For 16 crystals of space group P-1 I calculated the shear modulus and bulk modulus with MACE-MPA-0, running the calculations in MACE. The results are in the table that follows. I did not calculate the mean atomic mass. It comes directly from the chemical formula.

| crystal | shear modulus (GPa) | mean atomic mass (u) | bulk modulus (GPa) |
|---|---|---|---|
| Fe2SbAsS2 | 89 | 62.1 | 126 |
| CaCd3C4O12 | 27 | 30.9 | 79 |
| Li2TiCoO4 | 66 | 23.1 | 126 |
| Ba2ZrHfAg4O8 | 27 | 69.0 | 81 |
| CrWMo2B16 | 215 | 30.0 | 281 |
| TiW2MoSi8 | 167 | 61.3 | 239 |
| Hf2SiSnO8 | 93 | 52.6 | 230 |
| Y2Sc4As3Te3 | 43 | 80.4 | 68 |
| SrCaMg2O8 | 39 | 25.4 | 108 |
| Ca2MgAs2H4O10 | 39 | 22.0 | 76 |
| MgZn2CoF8 | 41 | 30.5 | 95 |
| Sc8AlInN10 | 141 | 32.1 | 199 |
| Ti2GeSnO8 | 103 | 34.6 | 193 |
| NiPdH4S2O10 | 19 | 21.8 | 34 |
| Li4GeO4 | 44 | 18.3 | 73 |
| ZrHf3O8 | 89 | 62.9 | 203 |

A higher bulk modulus usually goes with a higher shear modulus here. Ba2ZrHfAg4O8 and Y2Sc4As3Te3 go against this: with 81 GPa against 68 GPa, Ba2ZrHfAg4O8 has the higher bulk modulus, while its shear modulus (27 GPa) is lower than that of Y2Sc4As3Te3 (43 GPa). The same kind of exception occurs with SrCaMg2O8 and Li4GeO4. Although SrCaMg2O8 has a higher bulk modulus (108 GPa, versus 73 GPa for Li4GeO4), its shear modulus is lower, namely 39 GPa versus 44 GPa. Of all the crystals here, CrWMo2B16 has the highest shear modulus (215 GPa), while NiPdH4S2O10 has the lowest (19 GPa). Averaged over the 10 crystals that contain oxygen, the shear modulus is 55 GPa, compared with 116 GPa for the remaining crystals.

I should add that such calculations leave open whether each of these crystals can be made. Some of them exist only on paper.